# Volume per atom and density across a set of crystals of four elements

The table below lists the volume per atom and density of 14 crystals of four elements. All values were calculated with PET-OMat-S in UPET.

```json
[
  {"crystal": "ZrHf2TiO8", "structure": "P-4m2", "volume per atom (Å³)": 11.065, "density (g/cm³)": 7.80},
  {"crystal": "Y2Sc2BN5", "structure": "R3m", "volume per atom (Å³)": 11.551, "density (g/cm³)": 5.01},
  {"crystal": "Al4InPN6", "structure": "P3m1", "volume per atom (Å³)": 11.608, "density (g/cm³)": 4.03},
  {"crystal": "Hf2TiTaO8", "structure": "Pmmm", "volume per atom (Å³)": 12.071, "density (g/cm³)": 8.18},
  {"crystal": "KScFe2O4", "structure": "P4/mmm", "volume per atom (Å³)": 13.617, "density (g/cm³)": 3.96},
  {"crystal": "MgTa2SnO8", "structure": "Amm2", "volume per atom (Å³)": 14.112, "density (g/cm³)": 6.21},
  {"crystal": "TaNbVSi6", "structure": "P2", "volume per atom (Å³)": 14.152, "density (g/cm³)": 6.43},
  {"crystal": "AlGaIn4N6", "structure": "Cm", "volume per atom (Å³)": 14.281, "density (g/cm³)": 6.20},
  {"crystal": "PtRuSiGe", "structure": "P4mm", "volume per atom (Å³)": 14.830, "density (g/cm³)": 11.11},
  {"crystal": "Sr2TaBiO6", "structure": "Pmm2", "volume per atom (Å³)": 17.371, "density (g/cm³)": 6.32},
  {"crystal": "Ba2CuTeO2", "structure": "P4/mmm", "volume per atom (Å³)": 22.844, "density (g/cm³)": 6.03},
  {"crystal": "Ga2InSbP2", "structure": "I-4m2", "volume per atom (Å³)": 25.653, "density (g/cm³)": 4.72},
  {"crystal": "SrZrPI", "structure": "R3m", "volume per atom (Å³)": 27.541, "density (g/cm³)": 5.08},
  {"crystal": "MgPbTeSe", "structure": "R3m", "volume per atom (Å³)": 28.140, "density (g/cm³)": 6.46}
]
```

The crystal with the largest volume per atom is MgPbTeSe (28.140 Å³), and the one with the smallest volume per atom is ZrHf2TiO8 (11.065 Å³). Sorting the crystals by density does not bring any order into the volume per atom. In this table, the two properties are not clearly related. Let us recall how density is found. We take the mean atomic mass in u, divide it by the volume per atom in Å³, and multiply by 1.6605. The result is the density in g/cm³. Looking only at the density, we could hardly tell TaNbVSi6 (6.43 g/cm³) from MgPbTeSe (6.46 g/cm³). Their volume per atom, however, is clearly different, with 14.152 Å³ for TaNbVSi6 and 28.140 Å³ for MgPbTeSe. On average, the volume per atom is 12.480 Å³ for the 3 crystals that contain nitrogen and 18.309 Å³ for all the others.